## Computed density and lattice parameter a across crystals of the Cu3Au type that contain ruthenium

We calculated the density and lattice parameter a for 10 crystals of the Cu3Au type that contain ruthenium using PBE in VASP 6.6.1, and the results are gathered in the table. The mean atomic mass is not a calculated result. It follows directly from the chemical formula.

```json
[
  {"crystal": "RuB3", "mean atomic mass (u)": 33.4, "density (g/cm³)": 6.83, "a (Å)": 3.19},
  {"crystal": "Ru3N", "mean atomic mass (u)": 79.3, "density (g/cm³)": 10.37, "a (Å)": 3.70},
  {"crystal": "Ru3S", "mean atomic mass (u)": 83.8, "density (g/cm³)": 10.16, "a (Å)": 3.80},
  {"crystal": "CoRu3", "mean atomic mass (u)": 90.5, "density (g/cm³)": 11.56, "a (Å)": 3.73},
  {"crystal": "Sr3Ru", "mean atomic mass (u)": 91.0, "density (g/cm³)": 4.62, "a (Å)": 5.07},
  {"crystal": "Ru3Se", "mean atomic mass (u)": 95.5, "density (g/cm³)": 10.96, "a (Å)": 3.87},
  {"crystal": "SrRu3", "mean atomic mass (u)": 97.7, "density (g/cm³)": 9.22, "a (Å)": 4.13},
  {"crystal": "Ru3Te", "mean atomic mass (u)": 107.7, "density (g/cm³)": 11.56, "a (Å)": 3.96},
  {"crystal": "Hf3Ru", "mean atomic mass (u)": 159.1, "density (g/cm³)": 13.39, "a (Å)": 4.29},
  {"crystal": "Tl3Ru", "mean atomic mass (u)": 178.6, "density (g/cm³)": 12.74, "a (Å)": 4.53}
]
```

As a rough rule in this set, the larger the lattice parameter a, the higher the mean atomic mass, with some pairs breaking the pattern. The trend does not hold for Sr3Ru compared with Ru3Te. Although Sr3Ru has the larger lattice parameter a, 5.07 Å against 3.96 Å, its mean atomic mass of 91.0 u is lower than the 107.7 u of Ru3Te. The lattice parameter a spans a range from 3.19 Å for RuB3 up to 5.07 Å for Sr3Ru, which mark the smallest and largest values in the set.